A table of crystals that contain zirconium and their elastic constant C44 and Poisson's ratio

Below you will find 9 crystals that contain zirconium, each with its elastic constant C44 and Poisson's ratio. These numbers were calculated, not measured: the method is AM05, and the program is SIESTA.

```
crystal     structure  C44 (GPa)  Poisson's ratio
ZrN         rock salt        126           0.2484
ZrC         rock salt        157           0.2060
Ba2ZrSnO6      P4/mmm         89           0.2305
Zr2BC            R-3m        154           0.2541
Ba2ZrHfO6      P4/mmm         92           0.2350
ZrSF2          P4/mmm         21           0.3035
MgZr2As3Cl     P4/mmm         27           0.2763
MgZr2N3Cl      P4/mmm         25           0.3065
ZrO2         P4_2/nmc         37           0.3226
```

There is a tendency here: a higher Poisson's ratio usually goes along with a lower elastic constant C44. Here is one case that does not fit: the Poisson's ratio is 0.2541 for Zr2BC and 0.2305 for Ba2ZrSnO6, while the elastic constant C44 is 154 GPa for Zr2BC and 89 GPa for Ba2ZrSnO6, so Zr2BC has the higher elastic constant C44 of the two.